## Elastic constant C13, minimum direct gap and longitudinal speed of sound of crystals that contain aluminium

Calculations with PBEsol in VASP supplied the elastic constant C13, minimum direct gap and longitudinal speed of sound shown for the 20 crystals that contain aluminium in this table.

```
crystal	C13 (GPa)	minimum direct gap (eV)	longitudinal speed of sound (km/s)
Al2GaN3 (I4/mmm)	173	3.45	9.862
YAl2InO6 (P-3m1)	147	2.95	7.693
Al2InN3 (I-4m2)	146	1.72	7.779
YAlN2 (P4/mmm)	101	0.50	8.623
AlF3 (ReO3 type)	95	8.42	8.964
AlCuO2 (P6_3/mmc)	94	2.52	7.544
Al2TeC (I-42d)	78	0.61	6.148
AlAgS2 (P3m1)	58	1.89	5.406
AlIn4P5 (I-4m2)	55	0.96	5.163
Al4C3 (R-3m)	54	1.92	10.338
AlBP2 (R3m)	53	1.46	8.824
Al4SbAs2P (P-42m)	53	0.51	5.769
AlGa2As3 (I-4m2)	51	0.83	5.150
Al3SbAs2 (I-4m2)	49	1.10	5.340
Al2BAs2P (P3m1)	47	0.60	6.626
Al3GaSb2As2 (P-4m2)	46	0.74	4.942
Al4Sb3As (I-42m)	44	0.98	4.897
AlGaIn3P5 (R3m)	40	0.78	5.363
AlGaTlP3 (P3m1)	40	0.51	5.087
Mg2AlAgTe4 (I-42m)	36	1.66	3.642
```

Sorting the table by longitudinal speed of sound shows the elastic constant C13 changing in the same direction in most cases, if not in all. Not every pair follows it, however. For Al4C3 the longitudinal speed of sound is 10.338 km/s and for YAl2InO6 it is 7.693 km/s, so Al4C3 has the higher longitudinal speed of sound, but its elastic constant C13 of 54 GPa is lower than the 147 GPa found for YAl2InO6.